### Crystals that contain zinc: Fermi velocity, volume per atom and bulk modulus

The 9 crystals that contain zinc in the table come with their Fermi velocity, volume per atom and bulk modulus. These are r2SCAN results from the unnamed code. The mean atomic mass is not a calculated result. It follows from the formula.

\begin{tabular}{lrrrrr}
\hline
crystal & structure & mean Fermi velocity (×10⁵ m/s) & volume per atom (Å³) & mean atomic mass (u) & bulk modulus (GPa) \\
\hline
TiZnNi2 & Heusler & 3.8 & 12.3 & 57.7 & 178 \\
LiZn2Rh & Heusler & 9.2 & 13.2 & 60.2 & 117 \\
ZnPt & P4/mmm & 11.9 & 14.2 & 130.2 & 198 \\
Zn2AuPd & Heusler & 12.1 & 14.7 & 108.5 & 149 \\
Zn3Au & Cu3Au type & 13.0 & 14.8 & 98.3 & 116 \\
NbZn3 & Cu3Au type & 5.8 & 14.8 & 72.3 & 137 \\
HfZn3 & Fm-3m & 6.2 & 15.7 & 93.7 & 111 \\
ZnHgS2 & P4/mmm & 6.1 & 18.8 & 82.5 & 86 \\
ZnNiSn2 & P-3m1 & 9.2 & 19.0 & 90.4 & 85 \\
\hline
\end{tabular}

The Fermi velocity ranges from 3.8 ×10⁵ m/s for TiZnNi2 to 13.0 ×10⁵ m/s for Zn3Au. Where the Fermi velocity is higher, the mean atomic mass is usually higher too. LiZn2Rh and ZnHgS2 go against this tendency. LiZn2Rh has the higher Fermi velocity (9.2 ×10⁵ m/s against 6.1 ×10⁵ m/s), but its mean atomic mass is lower (60.2 u against 82.5 u). The tendency also fails for Zn3Au and ZnPt. Zn3Au has a higher Fermi velocity than ZnPt (13.0 ×10⁵ m/s vs. 11.9 ×10⁵ m/s). Its mean atomic mass, however, is lower than that of ZnPt (98.3 u vs. 130.2 u).